## Table of Fermi velocity, mean nearest-neighbour distance, density of states near the Fermi level and formation energy for crystals of space group P3m1

The 11 crystals of space group P3m1 in the table come with their Fermi velocity, mean nearest-neighbour distance, density of states near the Fermi level and formation energy. These are RPBE results from VASP.

```
crystal  mean Fermi velocity (×10⁵ m/s)  mean nearest-neighbour distance (Å)  DOS within 0.2 eV of the Fermi level (states/eV per atom)  formation energy (eV/atom)
GaInSbP                             3.4                               2.6239                                                      0.155                     -0.0848
FeNi2Pt                             2.6                               2.5569                                                      1.217                     -0.0230
FeNi2Rh                             2.2                               2.5530                                                      1.460                      0.0306
TaNbC                               3.4                               2.2078                                                      0.284                     -0.5834
TiTaC                               2.6                               2.1684                                                      1.002                     -0.6244
TaWC                                6.5                               2.1585                                                      0.340                     -0.3606
TiTaN                               3.7                               2.1428                                                      0.281                     -1.0093
TiNbN                               2.9                               2.1375                                                      0.308                     -0.9954
TaVC                                2.5                               2.1090                                                      0.384                     -0.5347
TiWN                                5.1                               2.1074                                                      0.437                     -0.6396
TiMoN                               4.7                               2.0986                                                      0.434                     -0.7282
```

In this table, mean nearest-neighbour distance and formation energy tend to rise together. The tendency does not hold for TiTaN compared with TiWN. TiTaN has the larger mean nearest-neighbour distance, 2.1428 Å against 2.1074 Å. Its formation energy of -1.0093 eV/atom is still lower than the -0.6396 eV/atom of TiWN. FeNi2Rh has the highest formation energy here (0.0306 eV/atom). TiTaN has the lowest (-1.0093 eV/atom). 5 crystals in the table contain titanium. Their mean formation energy is -0.7994 eV/atom, compared with -0.2593 eV/atom for the remaining ones.